### Films that contain silver and their calculated mean nearest-neighbour distance, density of states near the Fermi level, surface energy and work function

For 11 films that contain silver, the mean nearest-neighbour distance, density of states near the Fermi level, surface energy and work function were calculated with PBE using Quantum ESPRESSO 7.5, and the results are collected in the table below.

| crystal | crystal structure | film | mean nearest-neighbour distance (Å) | DOS within 0.2 eV of the Fermi level (states/eV per atom) | surface energy (J/m²) | work function (eV) |
|---|---|---|---|---|---|---|
| Ag3Sn(100) | Pmmn | 9.8 Å | 2.969 | 0.28 | 0.56 | 4.4 |
| Ca2Ag7(001) | Cmcm | 21.4 Å | 2.909 | 0.42 | 0.74 | 3.9 |
| AgAu(110) | P4/mmm | 8.2 Å | 2.878 | 0.34 | 0.90 | 4.6 |
| InAgAu3(11-20) | P3m1 | 9.2 Å | 2.787 | 0.37 | 0.63 | 4.6 |
| AgAu2Pd(11-20) | P-6m2 | 4.3 Å | 2.773 | 0.65 | 1.10 | 5.0 |
| LiAg2(0001) | P-3m1 | 20.6 Å | 2.762 | 0.29 | 0.56 | 4.0 |
| LiAg(10-10) | NiAs type | 7.6 Å | 2.729 | 0.32 | 0.65 | 3.4 |
| In3NiAg(11-20) | P3m1 | 9.3 Å | 2.702 | 0.47 | 0.57 | 4.2 |
| AgW2(010) | Fmmm | 6.6 Å | 2.676 | 0.82 | 2.07 | 4.6 |
| NiCuAgSn(110) | F-43m | 4.4 Å | 2.620 | 0.63 | 0.80 | 4.2 |
| MnGaNiAg(110) | P4mm | 6.1 Å | 2.527 | 0.68 | 1.16 | 4.3 |

The surface energy and the density of states near the Fermi level tend to increase together: crystals with a higher surface energy mostly show a higher density of states near the Fermi level. Compared with In3NiAg(11-20), AgAu(110) has the higher surface energy (0.90 J/m² against 0.57 J/m²) and nevertheless the lower density of states near the Fermi level (0.34 states/eV per atom against 0.47 states/eV per atom), contrary to the tendency.